We calculated the density of states near the Fermi level and substitution energy of 11 point defects in crystals that contain vanadium with r2SCAN in VASP, and the table summarizes the results.

```
crystal     crystal structure                      defect  DOS within 0.4 eV of the Fermi level (states/eV per atom)  substitution energy (eV)
V3Pd                    Pm-3n  Au-doped, cell of 32 atoms                                                       1.28                       0.3
VSi2                   P6_422  Bi-doped, cell of 27 atoms                                                       0.45                       3.8
Nb2VCN2                 P-6m2  Sb-doped, cell of 24 atoms                                                       0.42                       6.2
V3Cu2                  I4/mmm  Pd-doped, cell of 25 atoms                                                       0.75                      -0.7
V5Mo                    P-3m1   W-doped, cell of 36 atoms                                                       1.31                      -0.1
V3Ge                    Pm-3n  As-doped, cell of 32 atoms                                                       1.15                      -0.6
VRu                 CsCl type   W-doped, cell of 32 atoms                                                       1.28                       1.2
VO2                  P4_2/mnm  Ti-doped, cell of 24 atoms                                                       0.40                      -1.9
Ti3VSi2Ge2               Pmmm  Al-doped, cell of 32 atoms                                                       0.60                       0.0
TiVSi2                   Cmmm   Y-doped, cell of 32 atoms                                                       0.65                      -0.1
V5S4                     I4/m   P-doped, cell of 27 atoms                                                       0.59                       0.4
```

For this set of crystals, the substitution energy does not follow the density of states near the Fermi level in any obvious way. The density of states near the Fermi level ranges from 0.40 states/eV per atom for Ti-doped VO2 to 1.31 states/eV per atom for W-doped V5Mo. The mean density of states near the Fermi level is 0.57 states/eV per atom for the 3 crystals that contain silicon and 0.90 states/eV per atom for all others.